### Crystals that contain molybdenum: mean nearest-neighbour distance and net spin moment per atom

The mean nearest-neighbour distance and net spin moment per atom below were calculated for 8 crystals that contain molybdenum with r2SCAN, using VASP. The mean atomic mass is not a calculated result. It follows from the formula.

| crystal | structure | mean nearest-neighbour distance (Å) | mean atomic mass (u) | net moment per atom (μB) |
|---|---|---|---|---|
| Co3Mo | P-6m2 | 2.48 | 68 | 1.20 |
| CsMoF3 | cubic perovskite | 2.44 | 57 | 0.80 |
| BaWMoO6 | P312 | 2.03 | 57 | 0.22 |
| AlMo4S8 | F-43m | 2.31 | 51 | 0.08 |
| Nb3MoO8 | Cmmm | 2.01 | 42 | 0.22 |
| Ni4WMo3O16 | C2 | 1.87 | 40 | 0.33 |
| VMoO5 | P4/n | 1.72 | 32 | 0.14 |
| NaMoF6 | Fm-3m | 1.94 | 29 | 0.12 |

Of all entries, Co3Mo has the largest mean nearest-neighbour distance (2.48 Å) and VMoO5 the smallest (1.72 Å). The mean nearest-neighbour distance is mostly larger where the mean atomic mass is higher. Against this tendency, the mean atomic mass of BaWMoO6 exceeds that of AlMo4S8 (57 u against 51 u), while its mean nearest-neighbour distance is smaller: 2.03 Å against 2.31 Å.